Table of mean nearest-neighbour distance, minimum optical phonon frequency and maximum zone-centre phonon frequency without LO shift for crystals that contain hafnium

PBEsol calculations in VASP give the mean nearest-neighbour distance, minimum optical phonon frequency and maximum zone-centre phonon frequency without LO shift of the 7 crystals that contain hafnium listed here.

| crystal | structure | mean nearest-neighbour distance (Å) | min. optical phonon at Γ (cm⁻¹) | max. phonon at Γ, no LO shift (cm⁻¹) |
|---|---|---|---|---|
| HfWO5 | Pmn2_1 | 1.89 | -44.3 | 971.69 |
| HfPtSi2 | Pmmm | 2.70 | 18.5 | 336.42 |
| Y2Hf2O7 | Fd-3m | 2.11 | 47.6 | 797.14 |
| HfTaSi | Ima2 | 2.64 | 109.4 | 396.76 |
| HfTiSi | half-Heusler | 2.69 | 141.9 | 251.53 |
| MgHfO3 | R3c | 2.03 | 158.0 | 760.31 |
| HfSiO4 | I-4m2 | 1.83 | 162.0 | 803.48 |

- Maximum zone-centre phonon frequency without LO shift and mean nearest-neighbour distance tend to move in opposite directions, a higher maximum zone-centre phonon frequency without LO shift mostly paired with a smaller mean nearest-neighbour distance.
- Exceptions exist. For HfWO5, the maximum zone-centre phonon frequency without LO shift is 971.69 cm⁻¹ and the mean nearest-neighbour distance 1.89 Å, for HfSiO4 they are 803.48 cm⁻¹ and 1.83 Å, so the maximum zone-centre phonon frequency without LO shift of HfWO5 is higher while its mean nearest-neighbour distance is larger.
- At 2.70 Å, the mean nearest-neighbour distance of HfPtSi2 is the largest in the table. At 1.83 Å, that of HfSiO4 is the smallest.

Where the table shows a negative frequency, read it as an imaginary frequency: the structure is not stable in this form.